For 9 films that contain oxygen, the density of states near the Fermi level and work function listed here were obtained from calculations with LDA, carried out in Quantum ESPRESSO. Structural relaxation preceded these calculations and was carried out with PBE.

```
crystal        crystal structure                     film  DOS within 0.2 eV of the Fermi level (states/eV per atom)  work function (eV)
Ta2Se2O3(010)                  –  13 Å, Se at the surface                                                      0.396                 4.6
Mn3Cu2O5(001)                  –  11 Å, Cu at the surface                                                      0.438                 4.9
MnO(001)                       –  11 Å, Mn at the surface                                                      0.469                 3.5
V2SO3(100)                     –    9 Å, S at the surface                                                      0.513                 6.1
VO2(100)                       –    9 Å, O at the surface                                                      0.533                 6.1
Ti2O(10-11)                    –  11 Å, Ti at the surface                                                      0.602                 3.8
CuO(101)                P4_2/mmc                   10.3 Å                                                      0.622                 5.9
IrO2(100)                 rutile                   11.4 Å                                                      0.826                 6.5
Ti2O3(0001)                 R-3c                    7.0 Å                                                      1.244                 3.4
```

The work function and the density of states near the Fermi level do not appear to be related in any systematic way here. Of the crystals in the table, IrO2(100) has the largest work function, at 6.5 eV, and Ti2O3(0001) the smallest, at 3.4 eV.